Band gap and formation energy, calculated with vdW-DF3-opt2 in Quantum ESPRESSO 7.5, for 8 crystals that contain sulfur. Values are below.

```
crystal     structure  band gap (eV)  formation energy (eV/atom)
Hf2TeSe2S        P3m1           0.00                      -1.323
NaGaS2          I-42d           2.44                      -1.047
Nb2PdSe2S4       C2/m           0.00                      -0.910
Zn4SeS3         P-43m           1.67                      -0.834
Zn4Se3S         P-43m           1.25                      -0.720
Al2GaAg3S6       P31m           1.26                      -0.713
Zn2HgS3          Imm2           0.80                      -0.675
AgGaS2          I-42d           0.84                      -0.584
```

AgGaS2 has the highest formation energy in the table, -0.584 eV/atom. Hf2TeSe2S has the lowest, -1.323 eV/atom. Band gap shows no clear dependence on formation energy in these rows.

Whether each of these crystals can be made is open. These calculations don't answer it, and some crystals exist only on paper.